### Calculated change in volume per atom, substitution energy and distance to the site's neighbours of silver-doped crystals that contain arsenic

I calculated the change in volume per atom, substitution energy and distance to the site's neighbours of 6 silver-doped crystals that contain arsenic with PBEsol, running the unnamed code, and set out the values in the table below.

| crystal | crystal structure | defect | change in volume (%) | substitution energy (eV) | mean distance to neighbours (Å) |
|---|---|---|---|---|---|
| Ba3LaAs2 | Immm | Ag-doped, cell of 30 atoms | 1.2 | 2.9 | 3.49 |
| GaNiPdAs | Pmn2_1 | Ag-doped, cell of 32 atoms | 0.8 | 1.4 | 2.70 |
| ZnSnAs2 | I-42d | Ag-doped, cell of 32 atoms | 0.6 | 1.1 | 2.51 |
| ZnCdSi2As4 | I-4 | Ag-doped, cell of 40 atoms | -0.5 | 1.0 | 2.51 |
| Cd2AsP3 | C2 | Ag-doped, cell of 24 atoms | -1.0 | 0.9 | 2.55 |
| CdGeAs2 | I-42d | Ag-doped, cell of 40 atoms | -0.6 | 0.8 | 2.53 |

The substitution energy ranges from 0.8 eV for Ag-doped CdGeAs2 to 2.9 eV for Ag-doped Ba3LaAs2. A higher substitution energy goes, in most cases, with a larger change in volume per atom. Consider Ag-doped Cd2AsP3 and Ag-doped CdGeAs2. The substitution energy is 0.9 eV for Ag-doped Cd2AsP3 and 0.8 eV for Ag-doped CdGeAs2, so Ag-doped Cd2AsP3 has the higher substitution energy. Its change in volume per atom, however, is smaller: -1.0 %, as against -0.6 %. The 3 crystals that contain cadmium have a mean substitution energy of 0.9 eV, the others one of 1.8 eV. For the defect energies, I take the pure elements as the source and sink of atoms and consider only neutral defects.